# Films with (010) faces: minimum direct gap and electron affinity

Calculations with r2SCAN+D3(BJ) in VASP 6.6.1 provided the minimum direct gap and electron affinity of 11 films with (010) faces, which are summarized in the table below. The geometries were taken from an earlier relaxation with PBEsol.

| crystal | crystal structure | film | minimum direct gap (eV) | electron affinity (eV) |
|---|---|---|---|---|
| SrCl2(010) | Pnnm | 13.3 Å | 5.81 | 2.09 |
| Ga3AsPN(010) | Cm | 3.7 Å | 2.58 | 3.46 |
| CaH2(010) | Pnma | 7.1 Å | 3.82 | 0.97 |
| In3SbP2(010) | Imm2 | 12.9 Å | 0.81 | 3.97 |
| MgCd3O4(010) | Amm2 | 13.0 Å | 0.77 | 4.86 |
| Al2BAs2P(010) | – | 11 Å, P at the surface | 1.12 | 3.96 |
| Ag3SnP7(010) | P2_1/m | 16.5 Å | 0.35 | 4.92 |
| Sn3PbO8(010) | Cmmm | 10.3 Å | 0.59 | 6.99 |
| SnSiO4(010) | Cmmm | 12.9 Å | 2.14 | 5.56 |
| Si2GeN4(010) | P2_1/m | 7.4 Å | 1.31 | 4.77 |
| GaInAs2(010) | Cm | 8.3 Å | 1.37 | 3.86 |

Of all entries, Ag3SnP7(010) shows the smallest minimum direct gap, 0.35 eV, and SrCl2(010) the largest, 5.81 eV. There is a general tendency for the minimum direct gap to be smaller in crystals whose electron affinity is larger. Not every pair follows the rule. For SnSiO4(010) the electron affinity is 5.56 eV and for In3SbP2(010) it is 3.97 eV, yet the minimum direct gap of SnSiO4(010) (2.14 eV) is larger than that of In3SbP2(010) (0.81 eV).